**Calculated change in volume per atom and distance to the site's neighbours of point defects in crystals that contain silver**

For 6 point defects in crystals that contain silver, the change in volume per atom and distance to the site's neighbours were calculated with rev-vdW-DF2. The calculations were run in VASP 6.6.1, and the results are collected in the table below.

| crystal | crystal structure | defect | change in volume (%) | mean distance to neighbours (Å) |
|---|---|---|---|---|
| AgNO2 | Imm2 | Cd-doped, cell of 32 atoms | -2.1 | 2.39 |
| AgBiSCl2 | Cmcm | Zr-doped, cell of 30 atoms | -1.7 | 2.71 |
| Al2CuAg | P4mm | 12.5% Li | -0.5 | 2.80 |
| AlAgSb2Te5 | P3m1 | Zn-doped, cell of 36 atoms | -0.1 | 2.92 |
| Ag2ReCl6 | R-3 | 12.5% Cd | 0.0 | 2.58 |
| Li2CuAgH4O4 | P2 | Mg-doped, cell of 24 atoms | 3.6 | 1.99 |

The change in volume per atom ranges from -2.1 % for Cd-doped AgNO2 to 3.6 % for Mg-doped Li2CuAgH4O4. Knowing the change in volume per atom of a crystal in this table says little about its distance to the site's neighbours.